We consider 13 point defects in crystals that contain tin. Their defect formation energy and gap between filled and empty levels, given in the table, are results of r2SCAN calculations carried out in GPAW.

| crystal | crystal structure | defect | defect formation energy (eV) | gap between filled and empty levels (eV) |
|---|---|---|---|---|
| SiGeSnN4 | Pm | Si-on-Ge antisite (site 2 of 2), cell of 28 atoms | -2.4 | 2.3 |
| Sn3Se2S4 | – | Se-on-Sn antisite (next to 5 S and 1 Se), sheet, cell of 27 atoms | 2.5 | 1.5 |
| HfSn3O8 | Pmmm | O vacancy (site 2 of 4), cell of 23 atoms | 4.7 | 1.3 |
| SnC | P3m1 | Sn interstitial, cell of 31 atoms | 6.7 | 0.4 |
| Si5Ge3Sn2 | Cm | Si-on-Sn antisite (next to 2 Ge and 2 Si), cell of 30 atoms | -0.2 | 0.4 |
| GeSnSeS | R3m | Sn interstitial, cell of 29 atoms | 2.5 | 0.1 |
| HfSn3S8 | R-3m | Sn-on-S antisite (next to 3 Sn), cell of 24 atoms | 1.4 | 0.0 |
| SiGe4Sn3 | Cm | Sn vacancy (site 2 of 3), cell of 31 atoms | 2.0 | 0.0 |
| Si5GeSn6 | Cm | Li interstitial, cell of 25 atoms | -0.1 | 0.0 |
| Ge7Sn | P3m1 | Ge vacancy (site 1 of 7), cell of 31 atoms | 2.6 | 0.0 |
| HfSnS4 | Imma | H interstitial, cell of 25 atoms | 0.3 | 0.0 |
| PbSnS2 | Pmmm | S vacancy (next to 6 Sn), cell of 23 atoms | 2.3 | 0.0 |
| Si8GeSn3 | P31m | Ge-on-Si antisite (next to 1 Ge, 2 Si and 1 Sn), cell of 36 atoms | -0.1 | 0.0 |

In this table, the defect formation energy and the gap between filled and empty levels show no clear relation to each other. Among these crystals, the Sn interstitial in SnC has the highest defect formation energy and the Si-on-Ge antisite in SiGeSnN4 the lowest.